# Calculated Young's modulus, Poisson's ratio and bulk modulus of crystals of three elements

Calculated values of Young's modulus, Poisson's ratio and bulk modulus are tabulated for 16 crystals of three elements. The method is MACE-MPA-0 and the program MACE 0.3.16.

```
crystal	Young's modulus (GPa)	Poisson's ratio	bulk modulus (GPa)
TeSO6 (R-3)	289.45	0.145	135.97
Ta3Nb2P5 (Cm)	279.97	0.254	189.75
Mg3ZnO4 (Cmmm)	238.61	0.242	154.01
TaNb3N4 (C2/m)	217.75	0.367	273.57
TaNb2Re (P2/m)	213.71	0.360	254.07
MgCo2O4 (spinel)	163.45	0.318	149.74
Zr3Hf3O2 (P1)	153.39	0.334	153.69
Ti7CoCu8 (Pmm2)	131.86	0.340	136.91
MnCd3O4 (P4/mmm)	124.27	0.343	132.28
Mn2Ni3Ag3 (P-4m2)	117.62	0.341	122.91
Li2PtO2 (Immm)	116.16	0.308	100.73
Mg2SeS (R-3m)	111.14	0.230	68.64
In3CoCu (P3m1)	99.38	0.309	86.85
La4Sn2Pb (I-42d)	57.35	0.235	36.04
LiCuH2 (R-3m)	45.92	0.215	26.85
NaLiS2 (P3m1)	28.23	0.320	26.11
```

The Young's modulus and the bulk modulus tend to rise together. TeSO6 and TaNb2Re go against this: TeSO6 has the higher Young's modulus (289.45 GPa against 213.71 GPa), yet its bulk modulus is lower (135.97 GPa against 254.07 GPa). The Young's modulus ranges from 28.23 GPa for NaLiS2 to 289.45 GPa for TeSO6.